### Calculated density and mean nearest-neighbour distance for crystals of space group P-3m1

We ran PET-OMAD-S calculations in UPET 0.3.1 on 18 crystals of space group P-3m1, and what you see in the table are the resulting density and mean nearest-neighbour distance. You get the mean atomic mass straight from the formula, so it isn't a calculated result.

```
crystal     density (g/cm³)  mean nearest-neighbour distance (Å)  mean atomic mass (u)
W5Mo4                 15.48                               2.7194                   145
Zr2TaC2N               9.45                               2.2635                    67
Nb4CS2N                7.25                               2.2773                    58
Ge2Pb                  6.83                               2.5386                   117
NbPbC2                 8.06                               2.1479                    81
SrAl2C2                3.94                               2.2321                    33
TaNbPb2S4              7.96                               2.5669                   102
MgHg2N2               10.85                               2.3001                    91
Al2CdPt                7.30                               2.5603                    90
Ti2VCN2                5.63                               2.0859                    31
Zr2RuN3                8.29                               2.1976                    54
SnPb2Te2Se             7.76                               3.0986                   145
TaAl                  10.20                               2.8049                   104
ZrSiO4                 2.26                               1.7466                    31
ZrTi2C3                5.69                               2.1982                    37
Mg2AlGaAu4            10.94                               2.6908                   117
Lu2O3                 10.73                               2.2179                    80
HgPb2Te3               8.86                               3.1219                   166
```

For mean nearest-neighbour distance, the two ends are HgPb2Te3 at 3.1219 Å and ZrSiO4 at 1.7466 Å. A crystal with a larger mean nearest-neighbour distance here usually also has a higher mean atomic mass, though it isn't a strict rule. Not every crystal fits, though. SrAl2C2 has a mean nearest-neighbour distance of 2.2321 Å against 2.1479 Å for NbPbC2, but its mean atomic mass, at 33 u, is lower than the 81 u of NbPbC2.